Results for point defects in crystals that contain germanium: maximum shift of a host atom, defect formation energy and outward shift of the neighbours

This section reports calculated values of the maximum shift of a host atom, defect formation energy and outward shift of the neighbours for 13 point defects in crystals that contain germanium. All calculations were carried out in the unnamed plane-wave code at the PBEsol level.

| crystal | crystal structure | defect | max. shift of a host atom (Å) | defect formation energy (eV) | mean outward shift of neighbours (Å) |
|---|---|---|---|---|---|
| SiGeSn2 | P3m1 | Ge vacancy (next to 3 Si and 1 Sn), cell of 31 atoms | 1.949 | 1.55 | −0.49 |
| YCo2Ge2 | I4/mmm | Co vacancy, cell of 24 atoms | 0.264 | 0.76 | −0.26 |
| Si6GeC5 | Cm | C-on-Si antisite (site 3 of 6), cell of 36 atoms | 0.273 | 3.30 | −0.25 |
| Ti6SiGe2 | P-62m | Si vacancy, cell of 53 atoms | 0.336 | 2.95 | −0.14 |
| Si2Ge3SnN8 | Pm | N vacancy (site 8 of 8), cell of 27 atoms | 0.324 | 4.13 | −0.08 |
| W2MoSi4Ge2 | Fmm2 | Ge vacancy, cell of 26 atoms | 0.225 | 1.93 | −0.04 |
| Ni8Si3Ge | Pm | Si vacancy (site 3 of 3), cell of 23 atoms | 0.500 | 2.49 | −0.04 |
| Ti2Si3Ge | C222 | Ge-on-Si antisite (next to 3 Ge, 6 Si and 5 Ti), cell of 24 atoms | 0.042 | 0.26 | 0.01 |
| Co2SiGe | P2_1 | Si-on-Co antisite (next to 6 Co, 3 Ge and 4 Si), cell of 32 atoms | 0.198 | 3.23 | 0.02 |
| Cu2HgGeS4 | I-42m | Ge-on-Hg antisite, +1.5% biaxial strain in the (001) plane, cell of 32 atoms | 0.027 | 0.62 | 0.03 |
| Pd5PtSi2Ge | Pm | Ge-on-Pd antisite (site 5 of 5), cell of 27 atoms | 0.232 | 1.90 | 0.05 |
| SiGe3O8 | C2/m | Si vacancy, cell of 47 atoms | 0.160 | 14.88 | 0.12 |
| Ge7Pb | Pmm2 | Pb-on-Ge antisite (site 4 of 5), cell of 32 atoms | 0.197 | 0.83 | 0.18 |

Of all crystals listed, the Pb-on-Ge antisite in Ge7Pb shows the largest outward shift of the neighbours (0.18 Å). At the other end of the range stands the Ge vacancy in SiGeSn2, with −0.49 Å. The data suggest an inverse link between maximum shift of a host atom and outward shift of the neighbours, in the sense that a smaller outward shift of the neighbours is mostly found together with a larger maximum shift of a host atom. A counterexample is provided by the Si vacancy in Ni8Si3Ge and the Co vacancy in YCo2Ge2. The former has the larger maximum shift of a host atom, 0.500 Å as opposed to 0.264 Å, but the larger outward shift of the neighbours, −0.04 Å as opposed to −0.26 Å. Each defect is taken as neutral. The energies assume that atoms are exchanged with the pure elements.